## Screening of crystals of space group Imm2 that contain carbon: formation energy, volume per atom and density

For each of 10 crystals of space group Imm2 that contain carbon, the formation energy, volume per atom and density given in the table were obtained from PBE calculations carried out with the unnamed plane-wave code.

```
crystal,formation energy (eV/atom),volume per atom (Å³),density (g/cm³)
Hf2TiCN2,-1.4605,11.4,10.819
TaNb2CN2,-0.8754,11.0,10.190
Ti3WCN,-0.8245,12.9,7.593
Ta3WMoC5,-0.3326,10.9,13.439
Si7C3,0.0996,13.7,2.822
Si2SnPbC2,0.2367,18.8,5.976
Si4Ge4PbC,0.3209,21.2,4.873
Si2GeSnC2,0.3534,15.4,4.874
SnGeSiC,0.3903,18.4,5.217
SiSnC2,0.7323,14.8,4.793
```

Si4Ge4PbC shows the largest volume per atom in the set, 21.2 Å³, while the smallest volume per atom, 10.9 Å³, is found for Ta3WMoC5. A positive relation between volume per atom and formation energy is apparent. Crystals whose volume per atom is larger generally have a higher formation energy, though not in every case.

An exception is Si2SnPbC2. Its volume per atom (18.8 Å³) is larger than that of SiSnC2 (14.8 Å³), yet its formation energy, 0.2367 eV/atom, is lower than the 0.7323 eV/atom of SiSnC2. The comparison of Hf2TiCN2 with Ta3WMoC5 gives a further exception. With 11.4 Å³, the volume per atom of Hf2TiCN2 is larger than the 10.9 Å³ of Ta3WMoC5, whereas the formation energy of Hf2TiCN2, at -1.4605 eV/atom, is lower than that of Ta3WMoC5, at -0.3326 eV/atom. Of the crystals in the table, 6 contain silicon. Their volume per atom averages 17.1 Å³, against 11.6 Å³ for the others.